Listed here are 8 sheets that contain tellurium with their mean nearest-neighbour distance and work function, as calculated with PBE+D3(BJ) in CP2K 2026.2.

| crystal | form | mean nearest-neighbour distance (Å) | work function (eV) |
|---|---|---|---|
| In2Te3 | single layer | 2.942 | 5.34 |
| LaTe3 | 2 layers | 3.192 | 5.22 |
| Sn4Te4Se3S | single layer | 2.778 | 5.14 |
| SnTeSe | single layer | 2.819 | 5.12 |
| Sn2Te2SeS | single layer | 2.754 | 5.11 |
| SnTeS | single layer | 2.720 | 5.11 |
| In3Te4 | single layer | 2.947 | 4.95 |
| GeSnTe4 | single layer | 2.871 | 4.27 |

The work function does not follow the mean nearest-neighbour distance in any clear way here. The work function ranges from 4.27 eV for GeSnTe4 to 5.34 eV for In2Te3.